For 8 crystals with the rock-salt structure that contain oxygen, the volume per atom and maximum zone-centre phonon frequency without LO shift were calculated with SevenNet-0 using SevenNet. The results are tabulated below. Mean atomic mass was not a result of the runs. It was worked out from each formula.

```
crystal	volume per atom (Å³)	mean atomic mass (u)	max. phonon at Γ, no LO shift (cm⁻¹)
MgO	9.627	20	326.44
NdO	16.112	80	277.86
CeO	15.465	78	248.62
NiO	9.411	37	240.68
CdO	13.684	64	237.94
LaO	17.208	77	218.57
ZnO	10.183	41	217.32
CoO	9.845	37	182.66
```

The table showed a tendency for the volume per atom to be larger in crystals whose mean atomic mass was higher. NdO and LaO were one exception. Although NdO had the higher mean atomic mass (80 u, against 77 u for LaO), its volume per atom of 16.112 Å³ was smaller than the 17.208 Å³ of LaO. The volume per atom ranged from 9.411 Å³ for NiO up to 17.208 Å³ for LaO.